Table of crystals that contain phosphorus with their mean nearest-neighbour distance, density of states near the Fermi level and formation energy

This covers 12 crystals that contain phosphorus. The mean nearest-neighbour distance, density of states near the Fermi level and formation energy in the table were all obtained from r2SCAN calculations in the unnamed code.

```
crystal      structure  mean nearest-neighbour distance (Å)  DOS within 0.2 eV of the Fermi level (states/eV per atom)  formation energy (eV/atom)
NaSnP           P4/nmm                                2.777                                                      0.463                      -0.079
AlInP2          P4/mmm                                2.645                                                      0.474                      -0.157
Ga3PN2            P3m1                                2.011                                                      0.057                      -0.346
AlBPN             Pmm2                                1.787                                                      0.162                      -0.393
MoP2            Cmc2_1                                2.268                                                      0.160                      -0.560
TiWPC              R3m                                2.226                                                      0.505                      -0.577
TaWMo2P4          Pmm2                                2.464                                                      0.423                      -0.700
TaWMoP3             R3                                2.472                                                      0.478                      -0.703
NbP               Cmcm                                2.515                                                      0.483                      -0.819
Rh2P      antifluorite                                2.385                                                      0.299                      -0.846
TaNbAsP           Imm2                                2.557                                                      0.133                      -0.891
TiTaMoP3          P3m1                                2.481                                                      0.372                      -0.954
```

As far as this table goes, the formation energy doesn't follow the mean nearest-neighbour distance in any consistent way. Averaged over the 4 crystals that contain tantalum, the formation energy is -0.812 eV/atom, compared with -0.472 eV/atom for the others.